### Calculated lattice parameter a, formation energy and band gap of crystals of space group P-4m2 that contain tellurium

The table below lists the lattice parameter a, formation energy and band gap of 7 crystals of space group P-4m2 that contain tellurium, as calculated with HSE06 in VASP 6.6.1.

| crystal | a (Å) | formation energy (eV/atom) | band gap (eV) |
|---|---|---|---|
| Be4Te3Se | 3.901 | -0.5788 | 2.6 |
| Al3CuAs2Te2 | 4.118 | -0.5599 | 1.6 |
| LiIn3P2Te2 | 4.288 | -0.5281 | 1.5 |
| AlAgTe2 | 4.318 | -0.4685 | 1.4 |
| In3CuP2Te2 | 4.280 | -0.3659 | 0.8 |
| In3AuP2Te2 | 4.322 | -0.3032 | 0.2 |
| HgPbTe2 | 4.820 | -0.2194 | 0.5 |

On the whole, lattice parameter a and formation energy move in the same direction across the table, although individual crystals depart from this. LiIn3P2Te2 and In3CuP2Te2 form an exception: the larger lattice parameter a belongs to LiIn3P2Te2 (4.288 Å, compared with 4.280 Å), whereas its formation energy (-0.5281 eV/atom) is lower than that of In3CuP2Te2 (-0.3659 eV/atom). At the upper end of the range, HgPbTe2 reaches a lattice parameter a of 4.820 Å. At the lower end stands Be4Te3Se, with 3.901 Å. LiIn3P2Te2 and In3AuP2Te2 have nearly the same lattice parameter a (4.288 Å and 4.322 Å) but clearly different values of formation energy (-0.5281 eV/atom and -0.3032 eV/atom). Whether every one of these crystals can be prepared is not shown by calculations of this kind, and some exist only on paper.